Minimum direct gap, layer spacing and ionisation energy for a set of sheets that contain bromine

This file holds minimum direct gap, layer spacing and ionisation energy for 16 sheets that contain bromine. The values come from r2SCAN+D3(BJ) calculations run in VASP.

```
crystal                               form  minimum direct gap (eV)  layer spacing (Å)  ionisation energy (eV)
Zn2PBr                            2 layers                     0.37             6.8682                     4.1
La2GeBr2                          2 layers                     0.70             9.9794                     4.9
MoTe4Br                           2 layers                     1.17             6.6563                     5.1
AuBr                              4 layers                     1.94             6.3223                     5.5
NbSeSBr2                          2 layers                     1.36             6.4890                     5.7
NbS2Br2                           2 layers                     1.83             6.5447                     5.8
IrBr3                             2 layers                     1.94             6.0462                     6.0
ZrBrN                             2 layers                     2.24             8.7156                     6.7
Mg4I5Br3                          2 layers                     4.34             6.7835                     6.8
SbBr3                             3 layers                     3.00             6.4056                     6.9
ZrPbBr6                           3 layers                     2.98             6.3096                     7.2
CdGeBr6                           2 layers                     1.86             6.1604                     7.2
BiBr3                             2 layers                     3.27             6.4647                     7.4
BiBrO                             3 layers                     2.93             8.2498                     7.4
InBr3                             3 layers                     3.34             6.3485                     7.5
CdBr2     turned 180°, Br over a deeper Br                     3.72             6.3359                     7.6
```

The largest minimum direct gap belongs to Mg4I5Br3 (4.34 eV). The smallest minimum direct gap belongs to Zn2PBr (0.37 eV). In most cases, the ionisation energy is higher where the minimum direct gap is larger. This is a tendency, not a rule. Mg4I5Br3 is an exception. Its minimum direct gap is larger than that of BiBrO (4.34 eV against 2.93 eV). Yet its ionisation energy is lower: 6.8 eV against 7.4 eV.